The following 11 crystals that contain iodine were calculated with PBE+D3(BJ), using GPAW. For each crystal the table shows the effective hole mass, band gap and density.

```
crystal          hole mass (mₑ)  band gap (eV)  density (g/cm³)
ScCuI3Br (Cm)             0.770          0.429            5.110
TiSnI8 (P2)               0.662          0.461            5.143
ScNbP2I2 (Pm)             0.555          0.560            4.679
ScAgI4 (P2/m)             0.614          0.820            5.359
VI2 (CdI2 type)           1.555          1.000            5.471
BaZrI2O2 (P4mm)           0.712          1.002            5.821
AsPI4N2 (Cm)              1.401          1.194            3.908
AuI (P4_2/ncm)            0.518          1.255            8.500
ZrPI (P3m1)               1.056          1.392            5.252
ZnPbI4 (P3m1)             0.800          1.394            5.997
Mg2IBr3 (P3m1)            0.571          2.998            4.083
```

We see no clear trend connecting the density to the band gap here. Of the crystals in the table, 3 contain phosphorus. Their mean density is 4.613 g/cm³, while the others average 5.686 g/cm³.

With PBE+D3(BJ), calculated band gaps tend to be smaller than measured ones, so the values here should be read with that in mind.